Calculations with PBEsol in VASP 6.6.1 yield the change in volume per atom, maximum gap near the Fermi level and distance to the site's neighbours of the 9 point defects in crystals that contain titanium in the table.

```
crystal     crystal structure                                           defect  change in volume (%)  max. gap near the Fermi level (eV)  mean distance to neighbours (Å)
TiNi2O4                spinel                                           25% Al                 -1.88                                0.59                             1.81
HfTiO4                   C2/m                       Ta-doped, cell of 36 atoms                 -0.52                                2.74                             1.98
TiO2                 I4_1/amd                                           10% Sb                  1.99                                2.41                             1.98
TiPN3                    Amm2                       Sb-doped, cell of 30 atoms                  1.37                                0.62                             2.04
BaSrTi2O6                 R3m                       Sn-doped, cell of 30 atoms                  1.35                                2.02                             2.05
ZrHfTiGeO8                 Pm                                          12.5% N                  1.62                                0.81                             2.06
BaTiO3                    R3m                                           25% In                  4.41                                2.88                             2.15
TiCoSb                    R3m  12.5% Fe, −2% biaxial strain in the (111) plane                  0.46                                0.97                             2.50
TiRuTe           half-Heusler                       Se-doped, cell of 24 atoms                 -1.28                                0.72                             2.57
```

No evident pattern links the distance to the site's neighbours to the change in volume per atom among these crystals. At the extremes of distance to the site's neighbours stand Se-doped TiRuTe with 2.57 Å and TiNi2O4 with 25% Al with 1.81 Å. The 6 crystals that contain oxygen have a mean distance to the site's neighbours of 2.00 Å, the others one of 2.37 Å.